# Crystals of space group P4mm: maximum zone-centre phonon frequency without LO shift, shear modulus and transverse speed of sound

We ran PET-MAD-S 1.6 calculations in UPET for 9 crystals of space group P4mm. The table shows the resulting maximum zone-centre phonon frequency without LO shift, shear modulus and transverse speed of sound.

| crystal | max. phonon at Γ, no LO shift (cm⁻¹) | shear modulus (GPa) | transverse speed of sound (km/s) |
|---|---|---|---|
| W2Si3Ge | 442 | 167 | 3.972 |
| Mo2Si3Ge | 431 | 171 | 4.926 |
| BaSrCu2S2F2 | 312 | 31 | 2.418 |
| Cs2Mg2SbP | 291 | 16 | 2.017 |
| Zr2Ge2PCl | 286 | 67 | 3.353 |
| K2Na2PBr | 259 | 9 | 2.020 |
| Rb2Na2PBr | 251 | 9 | 1.826 |
| Ca4SnBi | 210 | 21 | 2.267 |
| K2Ag2TeSe | 139 | 14 | 1.679 |

K2Ag2TeSe has the lowest maximum zone-centre phonon frequency without LO shift of all entries. W2Si3Ge has the highest maximum zone-centre phonon frequency without LO shift. As a rule, a higher maximum zone-centre phonon frequency without LO shift comes with a higher transverse speed of sound. There may be exceptions. Take Cs2Mg2SbP and Ca4SnBi. The maximum zone-centre phonon frequency without LO shift of Cs2Mg2SbP is higher (291 cm⁻¹ vs. 210 cm⁻¹), but its transverse speed of sound is lower (2.017 km/s vs. 2.267 km/s). This goes against the trend.